For 18 crystals that contain molybdenum, the densities of states near the Fermi level were calculated with rev-vdW-DF2, using CP2K, and the results are collected in the following table. The geometries were not optimised in this step, having previously been relaxed with PBE+D3(BJ). The mean atomic mass given in the table is not a result of the calculations but follows directly from the formula.

```
crystal	structure	DOS within 0.2 eV of the Fermi level (states/eV per atom)	mean atomic mass (u)
TiMoSe3S	P3m1	0.19	69
NbWMoS6	Cm	0.33	63
MoSnSe3S	P3m1	0.35	81
ReMoSe4	Cm	0.41	100
ReMoSeS3	P3m1	0.41	76
ReMoSe2S2	Cm	0.42	84
TaMoSeS3	P3m1	0.43	75
TaMoSe2S2	P3m1	0.44	83
TaMoSe4	P-6m2	0.45	99
TaMoS4	Cm	0.45	68
NbMoSeS3	P3m1	0.46	61
NbMoSe3S	P3m1	0.46	76
ReMoSe2S2	P3m1	0.47	84
NbMoSe2S2	P3m1	0.48	68
PtMoSe4	P-6m2	0.52	101
ReMoSe4	P-6m2	0.53	100
ReMoS4	P-6m2	0.55	68
TaMoTe2S2	P-6m2	0.58	99
```

Within this set, the highest density of states near the Fermi level belongs to TaMoTe2S2 (0.58 states/eV per atom), while the lowest density of states near the Fermi level is found for TiMoSe3S (0.19 states/eV per atom). The table offers no clear connection between the density of states near the Fermi level of a crystal and its mean atomic mass.